### Selected point defects in crystals that contain nickel and their calculated maximum atomic spin moment and density of states near the Fermi level

Calculations with LDA in SIESTA 5.4.2 provided the maximum atomic spin moment and density of states near the Fermi level of the 7 point defects in crystals that contain nickel collected in the following table. Structural relaxation preceded these calculations and was performed with PBEsol.

| crystal | crystal structure | defect | max. spin moment of an atom (μB) | DOS within 0.4 eV of the Fermi level (states/eV per atom) |
|---|---|---|---|---|
| CoNi2Cu3 | P3m1 | 25% Ga | 1.53 | 0.820 |
| CoNiO2 | R-3m | Cu-doped, cell of 28 atoms | 0.00 | 0.810 |
| CaNi4O8 | R-3m | Au-doped, cell of 26 atoms | 1.19 | 0.504 |
| NiCu | WC type | 12.5% Co | 1.59 | 1.137 |
| Ni7Au | Fm-3m | Zn-doped, cell of 32 atoms | 0.61 | 1.521 |
| FeNi3 | Cu3Au type | 25% Ti | 2.90 | 0.862 |
| Mn2NiAuSb2 | R3m | Sb-on-Au antisite, cell of 24 atoms | 3.83 | 0.513 |

Among the crystals in the table, the Sb-on-Au antisite in Mn2NiAuSb2 has the largest maximum atomic spin moment, at 3.83 μB, and Cu-doped CoNiO2 has the smallest maximum atomic spin moment, at 0.00 μB. The values given here reveal no systematic dependence of the maximum atomic spin moment on the density of states near the Fermi level.